Crystals that contain tellurium: formation energy, density of states near the Fermi level and band gap

For 10 crystals that contain tellurium, the table gives the formation energy, density of states near the Fermi level and band gap as calculated with r2SCAN using VASP.

| crystal | formation energy (eV/atom) | DOS within 0.2 eV of the Fermi level (states/eV per atom) | band gap (eV) |
|---|---|---|---|
| GaTlTeS (Fmmm) | −0.042 | 0.201 | 0.00 |
| Cu2Ag2TeSe (P4mm) | −0.058 | 0.067 | 0.00 |
| InSbTeSe (Ima2) | −0.156 | 0.314 | 0.00 |
| AuPd2Te6 (P-31m) | −0.247 | 0.524 | 0.00 |
| In3SbTe2 (Immm) | −0.311 | 0.280 | 0.00 |
| VPdTe2S2 (P2/m) | −0.417 | 0.604 | 0.00 |
| Cd5Te4Se (I4/mmm) | −0.428 | 0.363 | 0.00 |
| Cd3Te2Se (I4/mmm) | −0.458 | 0.306 | 0.00 |
| Sc2GeTe2Se2 (R-3m) | −0.659 | 0.702 | 0.00 |
| Y2NbTe2S (P-3m1) | −1.156 | 0.722 | 0.00 |

At −0.042 eV/atom, the formation energy of GaTlTeS is the highest in the table. That of Y2NbTe2S, at −1.156 eV/atom, is the lowest. Crystals with a higher formation energy tend to have a lower density of states near the Fermi level, though not in every case. One exception is AuPd2Te6. It has a higher formation energy than Cd3Te2Se, −0.247 eV/atom against −0.458 eV/atom, but a higher density of states near the Fermi level, 0.524 states/eV per atom against 0.306 states/eV per atom.